Each row is one of 15 crystals of the CdI2 type. The columns give minimum optical phonon frequency and lattice parameter a. Every value was calculated with LDA, using SIESTA 5.4.2.

```
crystal,min. optical phonon at Γ (cm⁻¹),a (Å)
BaGe2,108.53,4.218
NiTe2,87.92,3.815
NbTe2,113.68,3.646
ZrS2,165.47,3.587
VTe2,111.35,3.561
NbSe2,152.03,3.428
TaSe2,157.11,3.413
TaS2,228.43,3.292
SiS2,242.21,3.262
HfO2,307.44,3.187
VS2,260.46,3.113
GeO2,417.39,2.873
V2N,239.98,2.837
SiO2,565.84,2.662
Co2Ir,111.13,2.573
```

The trend is negative. A larger lattice parameter a usually comes with a lower minimum optical phonon frequency. The trend fails for TaS2 and Co2Ir. By lattice parameter a, TaS2 is ahead: 3.292 Å against 2.573 Å. By minimum optical phonon frequency, the result is higher for TaS2: 228.43 cm⁻¹ against 111.13 cm⁻¹. A mean minimum optical phonon frequency of 430.22 cm⁻¹ holds for the 3 crystals that contain oxygen. The remaining ones average 164.86 cm⁻¹.